The table lists the formation energy and effective electron mass of 7 crystals of space group Pm, calculated with PBEsol in GPAW.

```
crystal        formation energy (eV/atom)  electron mass (mₑ)
BaCdC2S2N2Cl2                       −0.61                0.71
Hf2GeN4                             −1.00                0.41
Si2SnN4                             −0.56                0.38
Al5GaSbAs5                          −0.35                0.11
MgCd5Se3S3                          −0.71                0.11
Sc3AlGa4As8                         −0.45                0.08
Al2Ga3InAs6                         −0.32                0.04
```

Crystals with a higher formation energy tend to have a smaller effective electron mass, though not without exception. Not every pair follows the tendency. Si2SnN4 has the higher formation energy (−0.56 eV/atom, compared with −0.71 eV/atom for MgCd5Se3S3), yet its effective electron mass is larger (0.38 mₑ, compared with 0.11 mₑ). The highest formation energy belongs to Al2Ga3InAs6, at −0.32 eV/atom. The lowest formation energy belongs to Hf2GeN4, at −1.00 eV/atom. If we take only the 3 crystals that contain gallium, the mean formation energy is −0.37 eV/atom. The crystals outside this group give a mean of −0.72 eV/atom.